# Computed volume per atom and lattice parameter c for crystals of space group R32

Below are volume per atom and lattice parameter c for 6 crystals of space group R32. All numbers come from our own rev-vdW-DF2 calculations in Quantum ESPRESSO.

```
crystal  volume per atom (Å³)   c (Å)
B3SbN2                 14.675  31.490
B3AsN2                 13.358  28.316
InBN2                  12.865  20.386
B3PN2                  12.571  26.425
B6SbN5                 10.847  20.061
B6AsN5                 10.261  19.925
```

The lattice parameter c spans from 19.925 Å for B6AsN5 to 31.490 Å for B3SbN2. We see a general tendency for a larger lattice parameter c to go with a larger volume per atom. B3PN2 and InBN2 do not fit the tendency. With the larger lattice parameter c (26.425 Å against 20.386 Å), B3PN2 still has the smaller volume per atom (12.571 Å³ against 12.865 Å³). The lattice parameter c climbs steadily down the group: B3PN2 26.425 Å, B3AsN2 28.316 Å, B3SbN2 31.490 Å. Only one element differs between neighbours.